Below are the volume per atom and maximum atomic spin moment of 9 crystals of space group Cmc2_1. They were calculated, not measured. The method was PBE+U, and the program was VASP. The mean atomic mass depends only on the formula. It is not an output of the calculations.

| crystal | mean atomic mass (u) | volume per atom (Å³) | max. spin moment of an atom (μB) |
|---|---|---|---|
| BaMnF4 | 44.7 | 16.6 | 4.66 |
| Fe2IrSbO6 | 52.2 | 16.5 | 3.73 |
| La3MnO6 | 56.8 | 16.2 | 3.80 |
| BaV2Bi2O9 | 57.2 | 16.1 | 0.00 |
| SrFeF4 | 36.6 | 14.9 | 3.77 |
| SrNiF4 | 37.1 | 14.0 | 1.83 |
| Y3VO6 | 41.4 | 13.7 | 1.87 |
| BaNb2Ni2O9 | 41.8 | 13.6 | 1.56 |
| CoNi2OF4 | 33.5 | 12.6 | 2.77 |

No crystal in the table exceeds the volume per atom of BaMnF4, which is 16.6 Å³. None falls below that of CoNi2OF4, which is 12.6 Å³. The table shows a tendency. A higher mean atomic mass usually comes with a larger volume per atom.

Compare BaV2Bi2O9 with BaMnF4. BaV2Bi2O9 has the higher mean atomic mass of the two, 57.2 u against 44.7 u. Its volume per atom is still smaller, 16.1 Å³ against 16.6 Å³. This pair is an exception. The mean volume per atom is 13.4 Å³ for the 3 crystals that contain nickel. For the rest it is 15.7 Å³.